# Calculated values for crystals that contain carbon, elastic constant C11, shear modulus, elastic constant C13 and effective electron mass

The following table gives calculated elastic constant C11, shear modulus, elastic constant C13 and effective electron mass for 10 crystals that contain carbon. The calculations used PBE and were carried out in VASP.

```
crystal,structure,C11 (GPa),shear modulus (GPa),C13 (GPa),electron mass (mₑ)
Si3GeC4,P3m1,460.06,175,50.2,0.514
Si2GeC3,P3m1,454.95,169,54.6,0.367
GeSiC2,P6_3mc,433.60,165,49.1,0.374
GeSiC2,R3m,440.34,165,51.0,0.305
Si3SnC4,R3m,393.55,143,56.7,0.310
SiPbC2,P6_3mc,262.82,93,51.1,0.297
Ti2Si3C5,R3m,360.09,85,97.2,0.847
Si7C,I-42m,183.18,76,70.9,0.293
Na2PtC2,P-3m1,46.46,24,13.8,0.141
K2PtC2,P-3m1,38.03,18,9.5,0.258
```

The effective electron mass spans a range from 0.141 mₑ for Na2PtC2 up to 0.847 mₑ for Ti2Si3C5. The table shows a positive tendency between elastic constant C11 and effective electron mass. A higher elastic constant C11 mostly comes with a larger effective electron mass. A counterexample: Si2GeC3 (elastic constant C11 454.95 GPa, effective electron mass 0.367 mₑ) and Ti2Si3C5 (elastic constant C11 360.09 GPa, effective electron mass 0.847 mₑ). The elastic constant C11 of Si2GeC3 is higher, yet its effective electron mass is smaller.